### Calculated volume per atom and band gap for a set of crystals of space group R32 that contain oxygen

Listed below are 16 crystals of space group R32 that contain oxygen together with their volume per atom and band gap. These quantities were computed with PBE, and the calculations were run in VASP.

| crystal | volume per atom (Å³) | band gap (eV) |
|---|---|---|
| AlIn3O6 | 12.0 | 1.567 |
| Al3GaO6 | 9.1 | 4.569 |
| LuAl2BiO6 | 10.6 | 2.615 |
| Ca2Au3Sb3O8 | 15.3 | 0.000 |
| HfAl2PbO6 | 10.7 | 2.413 |
| LaYAl2O6 | 10.8 | 4.549 |
| InBiO3 | 15.2 | 1.742 |
| CaHfAl2O6 | 10.1 | 3.860 |
| SrAl2PbO6 | 11.0 | 0.000 |
| Ba2Au3Sb3O8 | 16.7 | 0.000 |
| Sr2Au3Sb3O8 | 15.8 | 0.000 |
| RbZn2BO3F2 | 17.9 | 3.386 |
| Al3InO6 | 9.8 | 3.479 |
| ScAlO3 | 10.3 | 4.367 |
| LaSn2PbO6 | 14.8 | 0.000 |
| CeSc2PbO6 | 13.6 | 0.852 |

The largest volume per atom in the table belongs to RbZn2BO3F2, with 17.9 Å³. The smallest volume per atom is that of Al3GaO6, with 9.1 Å³. Crystals with a larger band gap generally have a smaller volume per atom, although the relation is not strict. One deviation concerns RbZn2BO3F2 and SrAl2PbO6. The band gap is larger for RbZn2BO3F2, at 3.386 eV against 0.000 eV, but the volume per atom of RbZn2BO3F2, 17.9 Å³, is larger than that of SrAl2PbO6, 11.0 Å³. The 9 crystals that contain aluminium have a mean volume per atom of 10.5 Å³, while the remaining crystals have a mean of 15.6 Å³.